The table lists mean nearest-neighbour distance, work function and surface energy for 6 films that contain nitrogen, calculated with PBEsol in Quantum ESPRESSO.

| crystal | crystal structure | film | mean nearest-neighbour distance (Å) | work function (eV) | surface energy (J/m²) |
|---|---|---|---|---|---|
| TaNbN2(100) | Imm2 | 8.8 Å | 2.138 | 4.316 | 3.337 |
| Nb2CN(11-20) | R-3m | 6.3 Å | 2.091 | 3.865 | 2.951 |
| ZrMoN2(11-20) | P-6m2 | 4.5 Å | 2.040 | 3.553 | 1.893 |
| Ti2VCN2(010) | Immm | 4.2 Å | 2.001 | 3.085 | 1.667 |
| ZrTi4N5(001) | Immm | 15.2 Å | 2.063 | 3.066 | 2.950 |
| Ba2N(10-11) | R-3m | 6.7 Å | 2.561 | 2.175 | 0.276 |

Of all entries, TaNbN2(100) shows the largest work function (4.316 eV) and Ba2N(10-11) the smallest (2.175 eV). As a rule, the work function is larger in crystals whose surface energy is higher. Compare ZrTi4N5(001) and ZrMoN2(11-20): surface energy is 2.950 J/m² and 1.893 J/m², work function is 3.066 eV and 3.553 eV. So ZrTi4N5(001) has the higher surface energy but the smaller work function.